The table lists the volume per atom, lattice parameter c and band gap of 10 crystals of space group P31m, as calculated with r2SCAN in GPAW.

| crystal | volume per atom (Å³) | c (Å) | band gap (eV) |
|---|---|---|---|
| Si5Ge4Sn3 | 24.475 | 6.774 | 0.00 |
| Cd3Te2S | 31.471 | 7.309 | 0.83 |
| Zn6Te5Se | 27.256 | 6.988 | 1.68 |
| Mg3ZnCd2Te6 | 33.202 | 7.434 | 1.86 |
| AlIn5N6 | 14.560 | 5.594 | 0.61 |
| YIn5N6 | 15.950 | 5.713 | 0.81 |
| GeSn6C5 | 17.659 | 6.032 | 0.42 |
| PtBi2 | 26.724 | 6.312 | 0.00 |
| Zn6Te5S | 26.607 | 6.929 | 1.64 |
| Zn6P3IBr2 | 24.768 | 7.159 | 0.60 |

A lattice parameter c of 7.434 Å is calculated for Mg3ZnCd2Te6, the largest value in the table. The smallest, 5.594 Å, belongs to AlIn5N6. The volume per atom mostly increases along with the lattice parameter c. This does not hold for Zn6P3IBr2 and PtBi2. The lattice parameter c of Zn6P3IBr2 is larger, 7.159 Å against 6.312 Å, while its volume per atom is smaller, 24.768 Å³ against 26.724 Å³. The mean lattice parameter c is 7.165 Å for the 4 crystals that contain tellurium and 6.264 Å for all others in the table.